Here we look at 14 crystals with the cubic perovskite structure. For each one, the table gives the lattice parameter a and density, calculated with MACE-MPA-0+D3(BJ) using MACE.

| crystal | a (Å) | density (g/cm³) |
|---|---|---|
| KCaF3 | 4.459 | 2.55 |
| KMgF3 | 4.011 | 3.10 |
| KVF3 | 4.198 | 3.30 |
| CsCaF3 | 4.559 | 4.03 |
| CaZrO3 | 4.140 | 4.20 |
| NaNbO3 | 3.988 | 4.29 |
| SrZrO3 | 4.174 | 5.18 |
| BaLiF3 | 4.003 | 5.21 |
| LiTaO3 | 3.946 | 6.37 |
| AgNbO3 | 4.009 | 6.41 |
| KTaO3 | 4.008 | 6.91 |
| BaSnO3 | 4.157 | 7.03 |
| TaAgO3 | 3.987 | 8.83 |
| GaBiO3 | 3.877 | 9.31 |

There is a tendency here: a higher density usually goes along with a smaller lattice parameter a. Here is one case that does not fit: the density is 7.03 g/cm³ for BaSnO3 and 4.29 g/cm³ for NaNbO3, while the lattice parameter a is 4.157 Å for BaSnO3 and 3.988 Å for NaNbO3, so BaSnO3 has the larger lattice parameter a of the two. Of all the crystals in the table, CsCaF3 has the largest lattice parameter a, 4.559 Å, and GaBiO3 has the smallest, 3.877 Å.